This table holds calculated density of states near the Fermi level and change in volume per atom for 12 point defects in crystals that contain nickel. The calculations used PBEsol and were run in VASP 6.6.1.

```
crystal    crystal structure                                                             defect  DOS within 0.4 eV of the Fermi level (states/eV per atom)  change in volume (%)
NiRu2                  P-3m1                                                           12.5% Co                                                      1.317                −2.401
NiPdSi2               Pmc2_1                                                             25% Li                                                      0.283                −0.613
Al5Ni2                I4/mmm                                                              4% Zn                                                      0.355                −0.341
Al3CoNiCu               Amm2                                         Fe-doped, cell of 24 atoms                                                      0.467                −0.237
NiSi2                   Immm  Zn-doped, +2% biaxial strain in the (110) plane, cell of 24 atoms                                                      0.261                −0.119
ScNi3             Cu3Au type                                                           4.17% Co                                                      0.950                −0.108
Al3Ni2Pt                Cmmm                                                           8.33% Ga                                                      0.382                 0.074
LaNi5                 P6/mmm                                                            16.7% K                                                      1.129                 0.166
Al4CoNi3                R-3m                                         Mn-doped, cell of 32 atoms                                                      0.544                 0.319
MnFe2Ni5                Cmmm                                                             25% Al                                                      0.969                 0.703
NiSi                   P2_13                                                           6.25% Cu                                                      0.381                 0.896
LuNi2B2C              I4/mmm                                                             25% Al                                                      0.352                 4.125
```

Of the crystals in the table, NiRu2 with 12.5% Co has the highest density of states near the Fermi level, at 1.317 states/eV per atom, and Zn-doped NiSi2 has the lowest density of states near the Fermi level, at 0.261 states/eV per atom. The change in volume per atom does not follow the density of states near the Fermi level in any clear way here. For Al5Ni2 with 4% Zn the change in volume per atom is −0.341 % and for LuNi2B2C with 25% Al it is 4.125 %, a clear difference, even though their density of states near the Fermi level values, 0.355 states/eV per atom and 0.352 states/eV per atom, are nearly the same. The mean density of states near the Fermi level is 0.308 states/eV per atom for the 3 crystals that contain silicon and 0.718 states/eV per atom for all other crystals in the table.